The table below lists the electron affinity, minimum direct gap and ionisation energy of 10 films that contain phosphorus, all calculated with rSCAN in GPAW. Prior to the calculations reported here, each structure was relaxed with PBEsol.

```
crystal	crystal structure	film	electron affinity (eV)	minimum direct gap (eV)	ionisation energy (eV)
BP(10-10)	wurtzite	8.3 Å	4.48	1.943	5.3
Ga4Sb2AsP(010)	Cm	4.1 Å	3.78	1.827	5.3
Al2GaAsP2(010)	Imm2	17.6 Å	4.36	1.906	5.6
GaInP2(11-20)	R3m	8.0 Å	4.04	1.971	5.6
AlGaInP3(11-20)	P3m1	7.9 Å	4.16	1.862	5.8
Al4AsP3(010)	Cm	5.9 Å	5.23	0.554	5.8
GaP(110)	zinc blende	3.9 Å	3.78	2.402	5.9
AlGa2AsP2(11-20)	P3m1	3.9 Å	3.76	2.358	5.9
AlP(110)	zinc blende	7.7 Å	4.39	2.078	6.1
GaAlP2(100)	Pmn2_1	3.8 Å	3.81	2.509	6.2
```

- Of the crystals in the table, GaAlP2(100) has the largest minimum direct gap (2.509 eV) and Al4AsP3(010) has the smallest minimum direct gap (0.554 eV).
- There is a general tendency for the minimum direct gap to be larger where the ionisation energy is higher.
- Al4AsP3(010) and BP(10-10) are a case where the tendency fails, since Al4AsP3(010) has the higher ionisation energy (5.8 eV compared with 5.3 eV) but a minimum direct gap that is smaller (0.554 eV compared with 1.943 eV).
- Another case that does not fit is AlGaInP3(11-20) against GaInP2(11-20). Although AlGaInP3(11-20) has the higher ionisation energy, at 5.8 eV rather than 5.6 eV, its minimum direct gap of 1.862 eV is smaller than the 1.971 eV calculated for GaInP2(11-20).